### Computed Debye temperature and volume per atom in crystals that contain potassium

Here we consider 10 crystals that contain potassium and report their Debye temperature and volume per atom, which were calculated at the PET-MAD-S 1.6 level with UPET.

| crystal | structure | elastic Debye temperature (K) | volume per atom (Å³) |
|---|---|---|---|
| Rb3KZnP2 | R3m | 158.9 | 37.230 |
| KGaF4 | I-4m2 | 286.2 | 15.697 |
| K4Se3S3 | P1 | 191.3 | 29.673 |
| KClF2 | R-3m | 229.2 | 17.290 |
| K2PtF4 | P4/mmm | 210.1 | 18.198 |
| RbK3ZnP2 | R3m | 190.0 | 35.181 |
| K2TaBiO6 | P4/mmm | 546.5 | 13.654 |
| K4Se5S | Cm | 179.9 | 30.800 |
| K4SbP2 | Cmcm | 226.8 | 32.991 |
| KSnP | P6_3mc | 253.0 | 29.493 |

A larger volume per atom generally goes along with a lower Debye temperature in this set. Not every pair follows this pattern. Although K4SbP2 has a larger volume per atom than K4Se3S3, 32.991 Å³ versus 29.673 Å³, its Debye temperature of 226.8 K is higher than that of K4Se3S3, which is 191.3 K.